Calculations with PBEsol in VASP 6.6.1 give the elastic constant C33, formation energy, shear modulus and elastic constant C44 of the 12 crystals of space group I-4m2 shown in the table.

\begin{tabular}{lrrrr}
\hline
crystal & C33 (GPa) & formation energy (eV/atom) & shear modulus (GPa) & C44 (GPa) \\
\hline
Si9Sn & 141.6 & 0.0598 & 55 & 65.20 \\
Mg3Hg2Te5 & 46.2 & -0.5417 & 13 & 17.35 \\
Ga2BAsP2 & 176.2 & -0.1529 & 61 & 70.66 \\
InB2P3 & 239.5 & -0.0484 & 72 & 80.74 \\
Cd2HgSe2S & 65.5 & -0.4495 & 15 & 22.47 \\
Zn3TeSe2 & 80.4 & -0.5577 & 26 & 35.10 \\
Ga3Sb2As & 86.6 & -0.1568 & 33 & 41.41 \\
Si5C & 200.1 & 0.2262 & 69 & 85.57 \\
Si2Ge & 144.2 & 0.0236 & 59 & 71.36 \\
Al2BSbAs2 & 136.9 & 0.0817 & 40 & 43.22 \\
Zn2HgS3 & 95.8 & -0.5850 & 26 & 36.04 \\
GaIn2As2P & 92.9 & -0.2215 & 32 & 42.50 \\
\hline
\end{tabular}

The highest formation energy in the table belongs to Si5C, with 0.2262 eV/atom. The lowest belongs to Zn2HgS3, with -0.5850 eV/atom. As a rule, though not without exception, a crystal with a higher formation energy also has a higher elastic constant C44. Compare Al2BSbAs2 and InB2P3: the formation energy is 0.0817 eV/atom for Al2BSbAs2 and -0.0484 eV/atom for InB2P3, so Al2BSbAs2 has the higher formation energy. Its elastic constant C44, however, is lower: 43.22 GPa against 80.74 GPa.